Calculated minimum optical phonon frequency, band gap and lattice parameter a of crystals of space group P3m1

Using PW91 in SIESTA, I worked out the minimum optical phonon frequency, band gap and lattice parameter a for 18 crystals of space group P3m1, and these calculated values make up the table below. The mean atomic mass is fixed by the formula, so it is not one of the calculated results.

| crystal | mean atomic mass (u) | min. optical phonon at Γ (cm⁻¹) | band gap (eV) | a (Å) |
|---|---|---|---|---|
| Hg2SeS | 128 | 33 | 0.00 | 4.321 |
| MgCdTeS | 74 | 40 | 0.66 | 4.402 |
| ZnHgS2 | 83 | 35 | 0.66 | 4.028 |
| AlIn2Sb2P | 89 | 38 | 0.00 | 4.453 |
| CdHgTeS | 118 | 22 | 0.00 | 4.462 |
| GaIn2Sb2P | 96 | 36 | 0.00 | 4.455 |
| AlGaBiSb | 107 | 35 | 0.00 | 4.477 |
| Zn2TeSe | 84 | 43 | 0.68 | 4.209 |
| Si2SnC3 | 35 | 135 | 0.72 | 3.283 |
| Mg3TeSeS | 52 | 68 | 1.48 | 4.311 |
| Si2Ge | 43 | 73 | 0.64 | 3.957 |
| MgSnN2 | 43 | 130 | 0.00 | 3.483 |
| B2SbAs | 55 | 107 | 0.74 | 3.587 |
| CdHgSeS | 106 | 28 | 0.00 | 4.329 |
| LaYO3 | 55 | 118 | 3.98 | 3.822 |
| ZnCdSeS | 72 | 51 | 1.18 | 4.144 |
| InBSbAs | 81 | 45 | 0.00 | 4.030 |
| CdSiSbN | 69 | 66 | 0.00 | 3.915 |

There is a general tendency for the mean atomic mass to be lower where the minimum optical phonon frequency is higher. AlIn2Sb2P and ZnHgS2 are a case where the tendency fails, since AlIn2Sb2P has the higher minimum optical phonon frequency (38 cm⁻¹ compared with 35 cm⁻¹) but a mean atomic mass that is higher (89 u compared with 83 u).